For 10 crystals with the zinc-blende structure we calculated the Fermi velocity, formation energy and lattice parameter a with LDA in SIESTA 5.4.2, and the table collects the results. The mean atomic mass is just the formula's atomic masses averaged, so it is not an output of the calculations.

| crystal | mean Fermi velocity (×10⁵ m/s) | formation energy (eV/atom) | a (Å) | mean atomic mass (u) |
|---|---|---|---|---|
| YSe | 5.346 | -1.40 | 6.2676 | 83.94 |
| NiS | 5.471 | -0.51 | 4.9303 | 45.38 |
| WN | 4.813 | -0.35 | 4.6047 | 98.92 |
| GaSe | 4.373 | -0.17 | 6.0765 | 74.35 |
| TaC | 6.892 | -0.08 | 4.7629 | 96.48 |
| GaTe | 4.235 | 0.05 | 6.4900 | 98.66 |
| NiSi | 8.742 | 0.30 | 5.0525 | 43.39 |
| InSi | 7.118 | 0.47 | 5.9823 | 71.45 |
| CoGe | 5.077 | 0.61 | 5.1538 | 65.78 |
| TaGe | 3.904 | 1.13 | 5.7216 | 126.79 |

Roughly speaking, the crystals with the higher mean atomic mass are the ones with the lower Fermi velocity, though there are exceptions. Not every pair fits. For TaC the mean atomic mass is 96.48 u and for CoGe it is 65.78 u, so TaC is ahead there. Its Fermi velocity, however, is higher: 6.892 ×10⁵ m/s for TaC, 5.077 ×10⁵ m/s for CoGe. Of all the crystals here, NiSi has the highest Fermi velocity, at 8.742 ×10⁵ m/s, and TaGe has the lowest, at 3.904 ×10⁵ m/s.